The table below lists the calculated distance to the site's neighbours and maximum gap near the Fermi level of 18 point defects in crystals that contain sulfur. All values were obtained with PBEsol in GPAW.

```
crystal	crystal structure	defect	mean distance to neighbours (Å)	max. gap near the Fermi level (eV)
ZnHgS2	P3m1	Ag-doped, cell of 36 atoms	2.428	0.2
Cd4Se3S	Pm	16.7% As	2.579	0.3
Sb2S3	–	16.7% I, sheet	3.357	0.4
Zn5Cd3S8	P3m1	12.5% Cl	2.582	0.4
InS	Pnnm	6.25% Cd	2.633	0.5
MoTeS	–	8.33% P, sheet	2.397	0.8
PtSn2Se5S	–	25% In, sheet	2.707	0.8
GeS	–	As-doped, sheet, cell of 32 atoms	2.610	0.8
SnS2	Fd-3m	Se-doped, cell of 24 atoms	2.684	0.9
BaZrS3	Pnma	4.17% Cl	2.671	0.9
Al2CS	R3m	As-doped, cell of 28 atoms	2.391	1.0
BaS	I4/mmm	6.25% Sb, +1% biaxial strain in the (001) plane	3.338	1.1
Zn4SeS3	P3m1	8.33% As	2.377	1.3
WSeS	–	8.33% Bi, sheet	2.865	1.4
Ga3In3Se4S2	–	25% Cl, sheet	2.628	1.5
Zn6SeS5	P3m1	6.67% As	2.379	1.5
GaS	–	Cd-doped, sheet, cell of 36 atoms	2.516	1.9
Li2S	antifluorite	7.69% Cl	2.620	3.2
```

Comparing the maximum gap near the Fermi level with the distance to the site's neighbours across the table reveals no consistent pattern.